We calculated volume per atom, bulk modulus, band gap and maximum zone-centre phonon frequency without LO shift for 9 crystals that contain selenium with PBEsol in VASP, and the results are collected in the table below.

```
crystal             volume per atom (Å³)  bulk modulus (GPa)  band gap (eV)  max. phonon at Γ, no LO shift (cm⁻¹)
SrMgSe2 (R-3m)                    24.763                  54           2.15                                   253
Al2Se2S (Cm)                      23.400                  32           1.21                                   424
MgGeSe3 (R-3)                     22.247                  62           0.00                                   262
PdSe (NiAs type)                  17.855                 133           0.00                                   191
Cd6TeSe3S2 (P3m1)                 27.998                  52           0.00                                   285
Hg3SeS2 (I-4m2)                   26.654                  57           0.00                                   257
Zn3SnSe2S2 (Cmm2)                 22.586                  49           0.29                                   332
Mg2TeSe (R3m)                     29.604                  41           1.66                                   297
AgSe (zinc blende)                24.916                  63           0.00                                   164
```

Al2Se2S comes out on top for maximum zone-centre phonon frequency without LO shift with 424 cm⁻¹, while AgSe sits at the bottom with 164 cm⁻¹. In most cases a higher maximum zone-centre phonon frequency without LO shift goes along with a lower bulk modulus. MgGeSe3 goes against this: its maximum zone-centre phonon frequency without LO shift is higher than that of SrMgSe2 (262 cm⁻¹ against 253 cm⁻¹), yet its bulk modulus is higher (62 GPa against 54 GPa). For maximum zone-centre phonon frequency without LO shift, the mean is 324 cm⁻¹ across the 4 crystals that contain sulfur and 233 cm⁻¹ across the others.